Using VASP with LMBJ, we obtained the effective hole mass, effective electron mass and minimum direct gap of 9 crystals of four elements, listed in the table below. Structures used here come from earlier relaxations with r2SCAN. Mean atomic masses are taken from the formulas and do not depend on the calculations.

| crystal | mean atomic mass (u) | hole mass (mₑ) | electron mass (mₑ) | minimum direct gap (eV) |
|---|---|---|---|---|
| BaSrZnP2 (Cmc2_1) | 70.5 | 0.444 | 0.4 | 1.48 |
| AlGaInAs3 (Imm2) | 72.7 | 0.209 | 0.1 | 1.36 |
| MgCu2GeTe4 (I-42m) | 91.8 | 0.244 | 0.3 | 0.54 |
| GaInAu2S4 (I-42m) | 88.3 | 0.306 | 0.1 | 0.46 |
| AgHgSI (Pmma) | 116.9 | 1.461 | 0.4 | 2.20 |
| Si2GeSnO8 (Cmmm) | 31.3 | 1.624 | 0.4 | 4.46 |
| BaSrHgP2 (Cmc2_1) | 97.5 | 0.356 | 0.3 | 1.02 |
| Si2SnPbO8 (Cmmm) | 42.5 | 1.797 | 0.3 | 2.58 |
| HfSi2SnO8 (Cmmm) | 40.1 | 1.843 | 0.5 | 4.67 |

- The table shows a tendency for the minimum direct gap to rise along with the effective hole mass.
- Compare GaInAu2S4 and AlGaInAs3: the effective hole mass is 0.306 mₑ for GaInAu2S4 and 0.209 mₑ for AlGaInAs3, while the minimum direct gap is 0.46 eV and 1.36 eV. Against the tendency, the minimum direct gap of GaInAu2S4 is smaller.
- The effective hole mass spans from 0.209 mₑ for AlGaInAs3 to 1.843 mₑ for HfSi2SnO8.